# Mean nearest-neighbour distance and surface energy of films that contain tantalum

For 19 films that contain tantalum, the table gives mean nearest-neighbour distance and surface energy as calculated with EAM in LAMMPS.

```json
[
  {"crystal": "TiTa3(110)", "crystal structure": "Fm-3m", "film": "4.7 Å", "mean nearest-neighbour distance (Å)": 2.753, "surface energy (J/m²)": 1.78},
  {"crystal": "TaW3(0001)", "crystal structure": "R-3m", "film": "4.6 Å", "mean nearest-neighbour distance (Å)": 2.643, "surface energy (J/m²)": 3.14},
  {"crystal": "TaMo(100)", "crystal structure": "Cmmm", "film": "9.6 Å", "mean nearest-neighbour distance (Å)": 2.744, "surface energy (J/m²)": 2.49},
  {"crystal": "Ta2Ni3(110)", "crystal structure": "P4/nmm", "film": "6.6 Å", "mean nearest-neighbour distance (Å)": 2.460, "surface energy (J/m²)": 1.94},
  {"crystal": "TaCu(10-10)", "crystal structure": "R-3m", "film": "5.6 Å", "mean nearest-neighbour distance (Å)": 2.575, "surface energy (J/m²)": 2.03},
  {"crystal": "TaMo4(010)", "crystal structure": "Fmmm", "film": "9.1 Å", "mean nearest-neighbour distance (Å)": 2.721, "surface energy (J/m²)": 2.14},
  {"crystal": "Zr2Ta3(0001)", "crystal structure": "R-3m", "film": "9.8 Å", "mean nearest-neighbour distance (Å)": 2.822, "surface energy (J/m²)": 1.86},
  {"crystal": "Ta2Co(101)", "crystal structure": "I4/mcm", "film": "5.8 Å", "mean nearest-neighbour distance (Å)": 2.554, "surface energy (J/m²)": 2.29},
  {"crystal": "TaW2(100)", "crystal structure": "Fmmm", "film": "8.0 Å", "mean nearest-neighbour distance (Å)": 2.726, "surface energy (J/m²)": 2.75},
  {"crystal": "TaW6(001)", "crystal structure": "C2/m", "film": "14.0 Å", "mean nearest-neighbour distance (Å)": 2.725, "surface energy (J/m²)": 3.02},
  {"crystal": "Ta2W2Mo(110)", "crystal structure": "I4mm", "film": "6.8 Å", "mean nearest-neighbour distance (Å)": 2.728, "surface energy (J/m²)": 2.22},
  {"crystal": "TaNi3(100)", "crystal structure": "Pmmn", "film": "4.2 Å", "mean nearest-neighbour distance (Å)": 2.485, "surface energy (J/m²)": 2.08},
  {"crystal": "TaWMo(100)", "crystal structure": "I4mm", "film": "7.9 Å", "mean nearest-neighbour distance (Å)": 2.742, "surface energy (J/m²)": 2.64},
  {"crystal": "Ta8Co(110)", "crystal structure": "I4/mmm", "film": "20.3 Å", "mean nearest-neighbour distance (Å)": 2.768, "surface energy (J/m²)": 2.04},
  {"crystal": "ZrTaMo(010)", "crystal structure": "Cmmm", "film": "20.8 Å", "mean nearest-neighbour distance (Å)": 2.804, "surface energy (J/m²)": 1.78},
  {"crystal": "TaAl(11-20)", "crystal structure": "R-3m", "film": "8.8 Å", "mean nearest-neighbour distance (Å)": 2.753, "surface energy (J/m²)": 1.61},
  {"crystal": "Ta8Pt(100)", "crystal structure": "I4/mmm", "film": "4.8 Å", "mean nearest-neighbour distance (Å)": 2.765, "surface energy (J/m²)": 2.44},
  {"crystal": "TiTa2(0001)", "crystal structure": "P-3m1", "film": "14.1 Å", "mean nearest-neighbour distance (Å)": 2.766, "surface energy (J/m²)": 2.36},
  {"crystal": "TaPd8(100)", "crystal structure": "I4/mmm", "film": "12.4 Å", "mean nearest-neighbour distance (Å)": 2.723, "surface energy (J/m²)": 1.62}
]
```

No clear link between mean nearest-neighbour distance and surface energy appears in these data. Of all entries, TaW3(0001) has the highest surface energy (3.14 J/m²) and TaAl(11-20) the lowest (1.61 J/m²).